We calculated elastic constant C33, mean nearest-neighbour distance, longitudinal speed of sound and bulk modulus for 17 crystals of three elements. The runs used PBEsol in VASP. Results are in the table.

\begin{tabular}{lrrrrr}
\hline
crystal & structure & C33 (GPa) & mean nearest-neighbour distance (Å) & longitudinal speed of sound (km/s) & bulk modulus (GPa) \\
\hline
TiNbN2 & P-6m2 & 791.8 & 2.144 & 8.94 & 303.7 \\
SnSiO4 & I4\_1md & 570.0 & 1.813 & 7.68 & 215.9 \\
Nb2AlN & P6\_3/mmc & 353.9 & 2.337 & 7.30 & 207.0 \\
Ti3GaN2 & P6\_3/mmc & 334.1 & 2.177 & 8.00 & 194.9 \\
YIn5N6 & P-3m1 & 327.5 & 2.341 & 6.18 & 175.3 \\
CuPd2Sn & P4/mmm & 219.5 & 2.754 & 4.67 & 166.2 \\
CoAg2Sn2 & P-6m2 & 202.4 & 2.638 & 4.33 & 111.8 \\
MgBeSe2 & P3m1 & 130.4 & 2.312 & 4.90 & 58.3 \\
Al5As3P2 & I-4m2 & 115.1 & 2.412 & 6.47 & 78.0 \\
Al5Sb2P3 & I-4m2 & 102.0 & 2.451 & 6.03 & 70.9 \\
LaClO & P4/nmm & 101.8 & 2.612 & 4.84 & 79.9 \\
Hg6SeS5 & P3m1 & 91.2 & 2.556 & 3.21 & 58.2 \\
YAgSe2 & P3m1 & 87.4 & 2.643 & 3.78 & 62.7 \\
SiGe2Pb & P-4m2 & 85.3 & 2.508 & 3.97 & 56.2 \\
Cd4Se3S & P-4m2 & 65.9 & 2.599 & 3.72 & 54.6 \\
NaTiAs & P4/nmm & 58.0 & 2.743 & 4.27 & 45.1 \\
K3Cu3As2 & R-3m & 53.1 & 2.736 & 3.38 & 28.0 \\
\hline
\end{tabular}

The bulk modulus ranges from 28.0 GPa for K3Cu3As2 to 303.7 GPa for TiNbN2. Crystals with a higher elastic constant C33 mostly have a higher bulk modulus as well. An exception: MgBeSe2 has a higher elastic constant C33 than LaClO (130.4 GPa, 101.8 GPa), but a lower bulk modulus (58.3 GPa, 79.9 GPa). Grouped by whether they contain nitrogen: mean bulk modulus is 220.2 GPa for the 4 that do and 83.5 GPa for those that do not.